Calculations with PBE+D3(BJ), run in VASP, provide the net spin moments per atom of the 6 crystals of space group R-3m below. The mean atomic mass listed here derives from the formula and needs no calculation.

| crystal | net moment per atom (μB) | mean atomic mass (u) |
|---|---|---|
| MnBi2Te4 | 0.71 | 140 |
| NiI2 | 0.67 | 104 |
| NiBr2 | 0.67 | 73 |
| MnPbI4 | 0.83 | 128 |
| CuCl2 | 0.33 | 45 |
| NiCl2 | 0.67 | 43 |

The table shows a tendency for the mean atomic mass to be higher when the net spin moment per atom is larger. MnPbI4 runs against this trend. Its net spin moment per atom is larger than that of MnBi2Te4 (0.83 μB against 0.71 μB), yet its mean atomic mass is lower (128 u against 140 u). No crystal here exceeds MnPbI4 in net spin moment per atom (0.83 μB), and none falls below CuCl2 (0.33 μB).